Density, volume per atom, effective electron mass and formation energy for a set of crystals that contain fluorine

The table below gives calculated values of the density, volume per atom, effective electron mass and formation energy for 9 crystals that contain fluorine. All calculations used r2SCAN as implemented in the unnamed plane-wave code.

```
crystal            structure  density (g/cm³)  volume per atom (Å³)  electron mass (mₑ)  formation energy (eV/atom)
Cr2GeO4F2               Pnma             4.69                 10.95                1.43                     −2.4569
MnNiF6                   R-3             4.14                 11.41                4.18                     −2.5342
ZnTlF3      cubic perovskite             7.75                 14.00                0.52                     −2.3461
CaSiF6                 Fm-3m             2.48                 15.22                0.63                     −3.7654
LaY2H6F3                R-3m             3.48                 15.08                0.36                     −1.8330
Ca2CdSe2F2             P-4m2             4.62                 19.96                0.30                     −2.6557
Rb5KF6                  C2/m             3.69                 21.78                0.49                     −2.8792
Na3ClF2                 C2/m             2.55                 15.46                0.51                     −2.5889
Na3ClF2                 C2/c             2.51                 15.68                0.50                     −2.5814
```

Across the table, effective electron mass and volume per atom broadly move in opposite directions. For Na3ClF2 (C2/m) and LaY2H6F3, the trend does not hold: the effective electron mass is 0.51 mₑ for Na3ClF2 (C2/m) and 0.36 mₑ for LaY2H6F3, whereas the volume per atom is 15.46 Å³ and 15.08 Å³, respectively, so the volume per atom of Na3ClF2 (C2/m) is larger. The effective electron mass ranges from 0.30 mₑ for Ca2CdSe2F2 to 4.18 mₑ for MnNiF6.